The values in the table are computed ones: the maximum instantaneous d-shell moment and band gap of 14 crystals that contain oxygen, from PBEsol+DMFT runs in w2dynamics 1.1.5 on the bands of Quantum ESPRESSO 7.5. Before these calculations, the structures had already been relaxed with r2SCAN. The DMFT results are for the paramagnetic state at 600 K.

```json
[
  {"crystal": "TiGeO4", "structure": "F-43m", "max. instantaneous moment of a d shell (μB)": 1.2, "band gap (eV)": 5.9},
  {"crystal": "LuVO4", "structure": "I4_1/amd", "max. instantaneous moment of a d shell (μB)": 1.5, "band gap (eV)": 3.9},
  {"crystal": "TiGeN2O", "structure": "Cc", "max. instantaneous moment of a d shell (μB)": 1.3, "band gap (eV)": 3.7},
  {"crystal": "ZnCuO2", "structure": "P4/nmm", "max. instantaneous moment of a d shell (μB)": 1.0, "band gap (eV)": 2.8},
  {"crystal": "SrCo3O4", "structure": "P4/mmm", "max. instantaneous moment of a d shell (μB)": 2.9, "band gap (eV)": 2.5},
  {"crystal": "SrFeO2", "structure": "P4/mmm", "max. instantaneous moment of a d shell (μB)": 3.8, "band gap (eV)": 0.9},
  {"crystal": "K2TaRuO6", "structure": "Fm-3m", "max. instantaneous moment of a d shell (μB)": 2.6, "band gap (eV)": 0.7},
  {"crystal": "Ca2Cr2O5", "structure": "P4/mmm", "max. instantaneous moment of a d shell (μB)": 3.0, "band gap (eV)": 0.6},
  {"crystal": "Cu2PdPtO4", "structure": "P2/m", "max. instantaneous moment of a d shell (μB)": 1.0, "band gap (eV)": 0.0},
  {"crystal": "Ba2NbO4", "structure": "I4/mmm", "max. instantaneous moment of a d shell (μB)": 1.5, "band gap (eV)": 0.0},
  {"crystal": "Ba3Nb2SnO9", "structure": "P-3m1", "max. instantaneous moment of a d shell (μB)": 1.5, "band gap (eV)": 0.0},
  {"crystal": "Zn2PdPtO4", "structure": "R-3m", "max. instantaneous moment of a d shell (μB)": 0.8, "band gap (eV)": 0.0},
  {"crystal": "HfNb3O8", "structure": "R-3m", "max. instantaneous moment of a d shell (μB)": 1.5, "band gap (eV)": 0.0},
  {"crystal": "Sr2Ni2S5O", "structure": "Amm2", "max. instantaneous moment of a d shell (μB)": 1.1, "band gap (eV)": 0.0}
]
```

We looked for a trend between the band gap and the maximum instantaneous d-shell moment here and found none worth stating. If we split the table into the 3 crystals that contain niobium and the rest, the mean band gap comes out at 0.0 eV and 1.9 eV respectively.